MACE 0.3.16 was used to calculate the distance to the site's neighbours and change in volume per atom of 19 point defects in crystals that contain germanium with MACE-MPA-0+D3(BJ), and the results were entered in the table.

```
crystal     crystal structure                      defect  mean distance to neighbours (Å)  change in volume (%)
Zr3GeO8                 I-42m   P-doped, cell of 24 atoms                           2.5153                  6.73
Ge2SiN4                 I-42d  Sb-doped, cell of 28 atoms                           2.0144                  3.26
Mg3ZnGe2O8               R-3m  Sb-doped, cell of 28 atoms                           1.9705                  3.23
GeO2                       C2  Sb-doped, cell of 24 atoms                           2.0016                  3.20
GeBi2O5                Cmc2_1  Sb-doped, cell of 32 atoms                           1.9493                  2.85
SiGeO4                    I-4  Ga-doped, cell of 30 atoms                           1.8440                  2.59
Ge3N4                   Fd-3m                     12.5% C                           1.9475                  1.90
Mg2GeSnO6                  R3  In-doped, cell of 40 atoms                           2.1789                  1.74
Mg4GeSnO8                P3m1  Li-doped, cell of 28 atoms                           2.2785                  1.73
TiGeC2                 P6_3mc  In-doped, cell of 32 atoms                           2.2172                  1.66
Mg2GeO4                spinel  Sn-doped, cell of 56 atoms                           1.9748                  1.41
Si2Ge3SnN8                 Pm   V-doped, cell of 42 atoms                           1.8728                  1.33
ZrHfGe2O8                 I-4                      25% Ga                           1.8724                  1.17
Si2GeN4                    Pm                     6.25% C                           1.8019                  1.11
GeSnO4                   Cmmm   H-doped, cell of 24 atoms                           1.9815                  0.91
CaGeN2                  I-42d  Ga-doped, cell of 32 atoms                           1.9511                  0.49
GeSnS4                   P3m1  Sb-doped, cell of 24 atoms                           2.5564                 -0.15
GeSnSe4                   I-4                      20% Al                           2.3962                 -2.62
SiGeSnN4           I2_12_12_1  Al-doped, cell of 28 atoms                           1.8821                 -2.75
```

The change in volume per atom ranged from -2.75 % for Al-doped SiGeSnN4 to 6.73 % for P-doped Zr3GeO8. Sorting the crystals by distance to the site's neighbours left their values of change in volume per atom without any clear pattern. V-doped Si2Ge3SnN8 and Al-doped SiGeSnN4 had nearly the same distance to the site's neighbours, 1.8728 Å and 1.8821 Å, but clearly different values of change in volume per atom, 1.33 % and -2.75 %.